Notes on surface energy and work function in films with (10-10) faces

Below are 6 films with (10-10) faces with their surface energy and work function. All values were calculated in CP2K 2026.2 at the PBE level.

```
crystal         crystal structure    film  surface energy (J/m²)  work function (eV)
Zr3CN2(10-10)               P-3m1   5.7 Å                  2.646               3.606
Hf2NbN3(10-10)              P-3m1  11.0 Å                  2.447               4.261
MoC(10-10)              NiAs type  10.1 Å                  2.134               4.433
YIn2N3(10-10)               P-3m1   5.9 Å                  2.071               4.924
WN(10-10)               NiAs type   7.3 Å                  1.085               5.077
Au(10-10)                     hcp  15.1 Å                  0.752               5.304
```

Sorted by surface energy, the crystals stand in exactly the reverse order to that by work function, without exception. Of all entries, Au(10-10) shows the largest work function (5.304 eV) and Zr3CN2(10-10) the smallest (3.606 eV).